Crystals of space group I-4m2 that contain hydrogen: lattice parameter a, density and band gap

For 6 crystals of space group I-4m2 that contain hydrogen, we calculated lattice parameter a, density and band gap with PBEsol, using GPAW 26.7.0. The results are given in the following table.

```
crystal,a (Å),density (g/cm³),band gap (eV)
RbGaH4,6.656,2.7,3.66
RbAlH4,6.889,2.0,3.62
KNaHCl,5.773,1.8,3.61
RbInH4,7.063,3.1,3.18
NaAgPtH4,5.020,7.0,0.00
RbScH4,7.886,2.4,0.47
```

Among these crystals, RbScH4 has the largest lattice parameter a (7.886 Å), while NaAgPtH4 has the smallest (5.020 Å). The lattice parameter a does not follow the density in any evident way for this set of crystals. Along the series RbAlH4 6.889 Å, RbGaH4 6.656 Å, RbInH4 7.063 Å, the steps down the group do not all shift the lattice parameter a the same way.